The maximum shift of a host atom, outward shift of the neighbours and defect formation energy of 16 point defects in crystals that contain sulfur were calculated with PBE in VASP and are tabulated below.

| crystal | crystal structure | defect | max. shift of a host atom (Å) | mean outward shift of neighbours (Å) | defect formation energy (eV) |
|---|---|---|---|---|---|
| SnPb2SeS2 | P3m1 | Pb vacancy (next to 3 S and 3 Se), cell of 23 atoms | 0.349 | 0.210 | 1.2 |
| Si2TeS3 | C2 | S vacancy (site 1 of 2), cell of 35 atoms | 0.593 | −0.374 | 2.1 |
| ZrHfPtS6 | – | Hf-on-Pt antisite, sheet, cell of 36 atoms | 0.109 | 0.098 | −4.1 |
| Zn5CdSe2S4 | P3m1 | Cd-on-S antisite (site 4 of 4), cell of 36 atoms | 0.430 | 0.263 | 4.4 |
| ZnS | R3m | Zn vacancy (site 1 of 3), cell of 23 atoms | 0.046 | −0.001 | 2.4 |
| LiPS3 | C2/m | S-on-Li antisite, cell of 30 atoms | 0.401 | 0.022 | 4.2 |
| ZnCd3SeS3 | P3m1 | S vacancy (site 2 of 3), cell of 31 atoms | 0.690 | −0.235 | 2.6 |
| AlInS3 | R3c | Al vacancy, cell of 29 atoms | 0.242 | 0.094 | 5.6 |
| MnS | R-3m | Mn vacancy, cell of 27 atoms | 0.150 | 0.138 | 1.0 |
| Cd3SeS2 | P3m1 | Cd vacancy (next to 1 S and 3 Se), cell of 23 atoms | 0.177 | −0.154 | 3.4 |
| Zn5CdSeS5 | P3m1 | S vacancy (site 1 of 5), cell of 35 atoms | 0.744 | −0.056 | 3.5 |
| HfTiS4 | Pc | Ti vacancy, cell of 23 atoms | 0.866 | 0.198 | 5.9 |
| Zr2CS | P6_3/mmc | S vacancy, cell of 31 atoms | 0.026 | 0.007 | 4.0 |
| Zn5Se4S | R3m | Zn vacancy (site 5 of 5), cell of 29 atoms | 0.132 | −0.124 | 3.1 |
| Bi2S2O | – | S vacancy (1-fold site), sheet, cell of 19 atoms | 0.978 | −0.978 | 1.5 |
| Hg2SeS | P3m1 | Se vacancy, cell of 35 atoms | 0.579 | 0.537 | 1.9 |

Across the table, maximum shift of a host atom does not follow outward shift of the neighbours in any evident way. Of the crystals listed, the Se vacancy in Hg2SeS has the largest outward shift of the neighbours (0.537 Å) and the S vacancy in Bi2S2O the smallest outward shift of the neighbours (−0.978 Å).

The defects are neutral, and their energies refer to atoms exchanged with the pure elements.